Calculated mean nearest-neighbour distance and formation energy of crystals that contain silicon

The table below lists the mean nearest-neighbour distance and formation energy of 14 crystals that contain silicon, calculated with PBEsol in VASP. The column for mean atomic mass is derived from the chemical formulae rather than from the calculations.

| crystal | structure | mean atomic mass (u) | mean nearest-neighbour distance (Å) | formation energy (eV/atom) |
|---|---|---|---|---|
| HfTiSi2Ge2 | F222 | 71 | 2.6172 | -0.5470 |
| NiPdSi2 | Pm | 55 | 2.3279 | -0.5840 |
| TaSi3C4 | Pm | 39 | 1.8135 | 0.6150 |
| Si2GeN4 | Pm | 26 | 1.7491 | -0.8895 |
| Ru2SiSn | P2_1 | 87 | 2.4696 | -0.2882 |
| La2ZnSi2Pb | Imm2 | 101 | 2.6907 | -0.5204 |
| ZrV3Si2Ge2 | Pm | 56 | 2.4755 | -0.3947 |
| PtIrSi | Pm | 138 | 2.3862 | -0.5004 |
| Ru4Si3Ge | Pm | 70 | 2.4414 | -0.5138 |
| NbSi7C8 | Cm | 24 | 1.8977 | -0.1022 |
| Ni3Pt3Si5Ge | Pm | 81 | 2.4013 | -0.5321 |
| Si3GeC2 | Cc | 30 | 1.9776 | 0.1012 |
| NbSi3Ge2C2 | P3m1 | 43 | 2.1109 | 0.0947 |
| TiSiSn2O8 | P-1 | 37 | 1.8746 | -2.3066 |

The formation energy ranges from -2.3066 eV/atom for TiSiSn2O8 to 0.6150 eV/atom for TaSi3C4. No clear relation between formation energy and mean atomic mass is apparent in this table. Of the crystals in the table, 4 contain carbon. Their formation energy averages 0.1772 eV/atom, against -0.7077 eV/atom for the others.